**Mean nearest-neighbour distance, elastic constant C11 and elastic constant C44 across crystals of space group R-3m**

The table below lists mean nearest-neighbour distance, elastic constant C11 and elastic constant C44 for 16 crystals of space group R-3m, all calculated with PBEsol in the unnamed code.

| crystal | mean nearest-neighbour distance (Å) | C11 (GPa) | C44 (GPa) |
|---|---|---|---|
| HfNbB2 | 2.318 | 366.07 | 170 |
| GeSn4 | 2.722 | 77.63 | 21 |
| Ca3La3Cd2 | 3.492 | 49.65 | 11 |
| Al4CoIr2 | 2.499 | 305.46 | 64 |
| Li6ZnAg | 2.748 | 44.40 | 6 |
| Y4Se3 | 2.822 | 124.35 | 47 |
| NaBiSe2 | 2.957 | 77.84 | 22 |
| Zr3NbC2N2 | 2.265 | 507.70 | 208 |
| Ta2Al3Ni | 2.582 | 340.09 | 126 |
| SrNiCl6 | 2.312 | 16.85 | 20 |
| SiGe4 | 2.420 | 150.64 | 47 |
| VAlC2 | 2.073 | 492.31 | 131 |
| Ti3Co4Cu | 2.433 | 304.14 | 38 |
| MgGa3Ni4 | 2.445 | 259.02 | 43 |
| CoNi2IrSi8 | 2.319 | 268.39 | 59 |
| LiBiO2 | 2.357 | 148.75 | 21 |

Zr3NbC2N2 comes out with the highest elastic constant C44, 208 GPa. The lowest elastic constant C44 belongs to Li6ZnAg, at 6 GPa. Elastic constant C44 and elastic constant C11 tend to go up together here: where the elastic constant C44 is higher, the elastic constant C11 is mostly higher as well. Compare Y4Se3 with Ti3Co4Cu: elastic constant C44 is 47 GPa and 38 GPa, elastic constant C11 is 124.35 GPa and 304.14 GPa. So Y4Se3 has the higher elastic constant C44 but the lower elastic constant C11.